# Computed values for crystals that contain tin: band gaps

This table gives calculated values of the band gaps for 14 crystals that contain tin. The calculations were carried out with RPBE in ABINIT. The crystal structures were relaxed beforehand with a different method, PBE. The mean atomic mass is derived from the composition given by the formula, not from any calculation.

\begin{tabular}{lrrr}
\hline
crystal & structure & band gap (eV) & mean atomic mass (u) \\
\hline
SnSiO4 & P2\_1 & 2.67 & 35.1 \\
SnO2 & Pna2\_1 & 2.25 & 50.2 \\
Si4SnC5 & I-4m2 & 1.21 & 29.1 \\
SnO2 & C2/c & 1.15 & 50.2 \\
GeSnO3 & Amm2 & 1.05 & 47.9 \\
SiSn3O8 & Cmmm & 1.00 & 42.7 \\
Si7SnC8 & P3m1 & 0.92 & 25.7 \\
GeSnO4 & Cmmm & 0.70 & 42.6 \\
Ge2SnN4 & Imma & 0.62 & 45.7 \\
Si2Sn & Cm & 0.00 & 58.3 \\
SiSn & Imm2 & 0.00 & 73.4 \\
Cu6AuSn & P4/mmm & 0.00 & 87.1 \\
SiSn & P-3m1 & 0.00 & 73.4 \\
ZnSnN2 & P3m1 & 0.00 & 53.0 \\
\hline
\end{tabular}

In general, the band gap is smaller where the mean atomic mass is higher, with some exceptions. The comparison of SnO2 (Pna2_1) with Si7SnC8 runs against this pattern. Although SnO2 (Pna2_1) has a higher mean atomic mass (50.2 u versus 25.7 u), its band gap of 2.25 eV is larger than that of Si7SnC8 (0.92 eV). Averaged over the 6 crystals that contain oxygen, the band gap is 1.47 eV. For the remaining crystals the mean is 0.34 eV.